**Elastic constant C12 and Poisson's ratio of crystals of space group I4/mmm**

The table lists elastic constant C12 and Poisson's ratio for 11 crystals of space group I4/mmm. All values were calculated with PBEsol in VASP 6.6.1.

```
crystal,C12 (GPa),Poisson's ratio
HfNb2CN2,265.9,0.270
Ti2N2O,187.1,0.386
Zr4TaC5,161.0,0.206
InNi3,135.2,0.355
Al2Fe,96.3,0.203
LaC2,93.3,0.342
Ba3In2Cl2O5,84.5,0.305
Sc2GaN3,69.5,0.220
Pb5Se4S,58.0,0.265
KAgO,28.2,0.311
Ca4As2O,22.4,0.213
```

For these crystals, the Poisson's ratio and the elastic constant C12 appear unrelated. The highest Poisson's ratio is found for Ti2N2O, with 0.386. The lowest is found for Al2Fe, with 0.203.